**Comparison of films with (110) faces that contain tantalum by calculated mean nearest-neighbour distance and surface energy**

Calculations with EAM in LAMMPS were carried out for 9 films with (110) faces that contain tantalum. The resulting mean nearest-neighbour distance and surface energy are summarized in the table.

| crystal | crystal structure | film | mean nearest-neighbour distance (Å) | surface energy (J/m²) |
|---|---|---|---|---|
| TaNi2(110) | I4/mmm | 9.0 Å | 2.42 | 2.03 |
| Ta3Co2Mo(110) | Fmm2 | 8.5 Å | 2.56 | 2.25 |
| TaAlCo2(110) | Heusler | 8.3 Å | 2.58 | 1.64 |
| TaWMo(110) | Fmm2 | 5.3 Å | 2.66 | 2.61 |
| Ta4WMo5(110) | P4/mmm | 6.8 Å | 2.74 | 2.20 |
| TaW3(110) | Fm-3m | 6.7 Å | 2.74 | 2.41 |
| Ta3WMo2(110) | P4/mmm | 6.8 Å | 2.75 | 2.17 |
| TaMo(110) | CsCl type | 18.1 Å | 2.77 | 2.16 |
| Ta(110) | bcc | 16.3 Å | 2.85 | 1.76 |

Values of the mean nearest-neighbour distance range from 2.42 Å for TaNi2(110) to 2.85 Å for Ta(110). Within this set, the surface energy cannot be inferred from the mean nearest-neighbour distance, as no clear trend connects the two.